### Computed transverse speed of sound, volume per atom and Young's modulus, crystals of space group P4/mmm that contain nickel

Given: the transverse speed of sound, volume per atom and Young's modulus of 10 crystals of space group P4/mmm that contain nickel, as calculated with EAM in LAMMPS.

```
crystal   transverse speed of sound (km/s)  volume per atom (Å³)  Young's modulus (GPa)
AlNi                                 3.285                11.357                 177.92
Co5NiCu2                             2.708                11.272                 171.53
Co9Ni2Pt                             2.447                11.334                 165.86
Co6NiPt                              2.322                11.453                 160.48
Fe3Ni4Pt                             2.257                11.291                 151.28
FeNiPdPt                             2.060                13.035                 152.79
CoNiPt4                              1.928                13.523                 187.49
FeNiPt2                              1.826                12.725                 151.65
NiCu2Ag                              1.597                13.327                  65.47
NiPt2W                               1.585                14.495                 127.88
```

CoNiPt4 has the highest Young's modulus in the table, 187.49 GPa. NiCu2Ag has the lowest Young's modulus, 65.47 GPa. Crystals with a higher transverse speed of sound mostly have a higher Young's modulus. Co9Ni2Pt breaks this tendency: its transverse speed of sound is higher than that of CoNiPt4 (2.447 km/s against 1.928 km/s), yet its Young's modulus is lower (165.86 GPa against 187.49 GPa). Split the table: 4 crystals contain cobalt, with a mean Young's modulus of 171.34 GPa. The others average 137.83 GPa. NiCu2Ag and NiPt2W have nearly the same transverse speed of sound (1.597 km/s and 1.585 km/s), but their Young's modulus differs clearly: 65.47 GPa against 127.88 GPa.